This entry collects the maximum atomic spin moment and density of states near the Fermi level of 9 crystals of space group P3m1. The values are results of BLYP calculations performed with SIESTA. Structural relaxation preceded these calculations and was carried out with PBEsol. It should be borne in mind that such calculations do not establish whether all these crystals can be made. Some of them are purely hypothetical.

| crystal | max. spin moment of an atom (μB) | DOS within 0.2 eV of the Fermi level (states/eV per atom) |
|---|---|---|
| Fe3CoNi2 | 2.3 | 1.289 |
| Co4NiRh | 1.7 | 1.227 |
| CoNiPd2 | 1.9 | 1.214 |
| CoNiRu2 | 1.4 | 1.200 |
| Fe3CoPt2 | 2.8 | 1.097 |
| Fe3CoPd2 | 2.8 | 1.069 |
| ZrHfVS6 | 1.7 | 0.634 |
| ZrHfVSe6 | 2.0 | 0.515 |
| ZrHfVO6 | 1.1 | 0.304 |

In the series ZrHfVO6 1.1 μB, ZrHfVS6 1.7 μB, ZrHfVSe6 2.0 μB, only one element changes, descending one group of the periodic table, and the maximum atomic spin moment increases at each step. Within this set of crystals, the density of states near the Fermi level shows no evident dependence on the maximum atomic spin moment. The mean maximum atomic spin moment is 2.6 μB for the 3 crystals that contain iron, as against 1.6 μB for the rest of the table.